**Calculated maximum atomic spin moment, change in volume per atom and distance to the site's neighbours for point defects in crystals that contain iron**

We calculated maximum atomic spin moment, change in volume per atom and distance to the site's neighbours for 11 point defects in crystals that contain iron. The method was PBEsol, and the program was the unnamed code.

\begin{tabular}{lrrrrr}
\hline
crystal & crystal structure & defect & max. spin moment of an atom (μB) & change in volume (\%) & mean distance to neighbours (Å) \\
\hline
Fe5Co2Ni3 & P2/m & 20\% Pt & 2.711 & 5.3 & 2.55 \\
Sr3Fe2Cl2O5 & I4/mmm & 12.5\% Te & 2.878 & 2.4 & 3.07 \\
Fe3Re & P6\_3/mmc & 16.7\% Cd & 0.673 & 1.9 & 2.58 \\
FeNi & P4/mmm & Pt-doped, cell of 32 atoms & 2.628 & 1.6 & 2.53 \\
Fe3C & Pnma & 25\% B & 1.880 & 0.8 & 2.02 \\
FeNi3 & Cu3Au type & 11.1\% Ti & 2.901 & 0.8 & 2.50 \\
LaFeSi & P4/nmm & Mn-doped, cell of 24 atoms & 1.518 & 0.4 & 2.35 \\
GaFe3 & Cu3Au type & Al-doped, −0.75\% biaxial strain in the (001) plane, cell of 32 atoms & 2.312 & 0.0 & 2.54 \\
FeSb2 & I4/mcm & Co-doped, cell of 24 atoms & 1.414 & -0.2 & 2.75 \\
MnFeNi3Pd3 & Pmmm & 8.33\% Li & 3.623 & -0.7 & 2.64 \\
MnAlFeAu & F-43m & Co-doped, cell of 32 atoms & 3.022 & -2.4 & 2.45 \\
\hline
\end{tabular}

The largest maximum atomic spin moment belongs to MnFeNi3Pd3 with 8.33% Li. The smallest belongs to Fe3Re with 16.7% Cd. The change in volume per atom and the maximum atomic spin moment show no clear relation in this table. The mean maximum atomic spin moment is 2.966 μB among the 4 crystals that contain nickel. It is 1.957 μB among the others.